# Computed values of bulk modulus and Debye temperature for crystals that contain palladium

The bulk modulus and Debye temperature of 9 crystals that contain palladium were obtained from MACE-MPA-0 calculations run in MACE 0.3.16, and the results are tabulated here.

```
crystal       structure  bulk modulus (GPa)  elastic Debye temperature (K)
NiPdRu2Si4           Pm                 172                          480.4
Mg2Pd            P6_222                  65                          293.1
In4Pd              Ccce                  42                          102.2
PdPt3S4            Fmmm                 112                          218.3
NiPd4Pt3Si8          Pm                 159                          361.7
MnFePd2            Pmmm                 153                          358.8
Pd6SiGe2             P3                 147                          279.1
V2FeCoNi6Pd6      I-42m                 194                          417.7
MnCoPd2              Cm                 137                          326.4
```

In most cases, a higher bulk modulus went with a higher Debye temperature. One counterexample was PdPt3S4, whose bulk modulus of 112 GPa was higher than that of Mg2Pd, at 65 GPa. Its Debye temperature, 218.3 K, was nevertheless lower than the 293.1 K found for Mg2Pd. No crystal in the table had a Debye temperature above that of NiPdRu2Si4, which was 480.4 K, or below that of In4Pd, which was 102.2 K. Of the crystals in the table, 3 contain nickel. Their Debye temperature averaged 419.9 K, whereas the others averaged 263.0 K.

Some of these crystals exist only on paper, and calculations of this kind could not show whether all of them can be made.